Calculated lattice parameter a and formation energy across crystals of the CsCl type

Using UPET 0.3.1 with PET-OMat-S, we calculated the lattice parameter a and formation energy of 13 crystals of the CsCl type, and the results are collected in the table.

\begin{tabular}{lrr}
\hline
crystal & a (Å) & formation energy (eV/atom) \\
\hline
MgCu & 3.1424 & -0.09 \\
ZrHf & 3.5559 & 0.15 \\
ThBi & 3.9440 & -0.50 \\
MnGa & 2.9954 & -0.07 \\
ThAs & 3.6585 & -1.09 \\
NiW & 2.9988 & 0.33 \\
LiZn & 3.0861 & -0.17 \\
ZnAu & 3.1856 & -0.22 \\
ThSb & 3.8630 & -0.80 \\
NiRu & 2.9108 & 0.27 \\
MnW & 2.9999 & 0.09 \\
CoAg & 3.0682 & 0.53 \\
MoSi & 3.0447 & -0.10 \\
\hline
\end{tabular}

Across the table, formation energy mostly falls as lattice parameter a increases, so a larger lattice parameter a tends to mean a lower formation energy. Consider ZrHf and MoSi. Although the lattice parameter a of ZrHf is larger (3.5559 Å against 3.0447 Å), its formation energy is higher: 0.15 eV/atom against −0.10 eV/atom. The comparison of CoAg with MnGa runs against the tendency too: lattice parameter a is 3.0682 Å for CoAg and 2.9954 Å for MnGa, so CoAg has the larger lattice parameter a, but formation energy is 0.53 eV/atom for CoAg and −0.07 eV/atom for MnGa, which makes it higher for CoAg.